### Band gaps of crystals that contain caesium

The table lists the band gaps of 12 crystals that contain caesium, calculated with LDA in GPAW 26.7.0. r2SCAN provides the relaxed crystal structures that these calculations start from. Unlike the other columns, the mean atomic mass comes from the formula alone, not from the calculations.

```
crystal               band gap (eV)  mean atomic mass (u)
CsAuC2N2 (R-3)                 3.28                    64
CsCu4As3 (P4/mmm)              0.00                    76
Cs2AgAuCl6 (I4/mmm)            0.56                    78
Cs2PdC2 (P-3m1)                1.65                    79
Cs4PdPtC4 (P-3m1)              1.43                    88
Cs2MoBr6 (Fm-3m)               0.00                    93
Cs2PtC2 (P-3m1)                1.19                    97
Cs3SbBr6 (Fm-3m)               2.73                   100
Cs2HfPCl (P-6m2)               0.00                   102
Cs2AgAuBr6 (I4/mmm)            0.55                   105
Cs4SnPb3Br12 (Im-3m)           1.15                   112
Cs2Se (Pnma)                   1.63                   115
```

Knowing the mean atomic mass of a crystal in this table tells us little about its band gap. Although the mean atomic mass of Cs3SbBr6 (100 u) almost equals that of Cs2HfPCl (102 u), their band gaps differ clearly: 2.73 eV against 0.00 eV. The 4 crystals that contain carbon have a mean band gap of 1.89 eV, the others a mean of 0.83 eV.

Calculations of this kind do not show whether all of these crystals can be made, and some of them exist only on paper.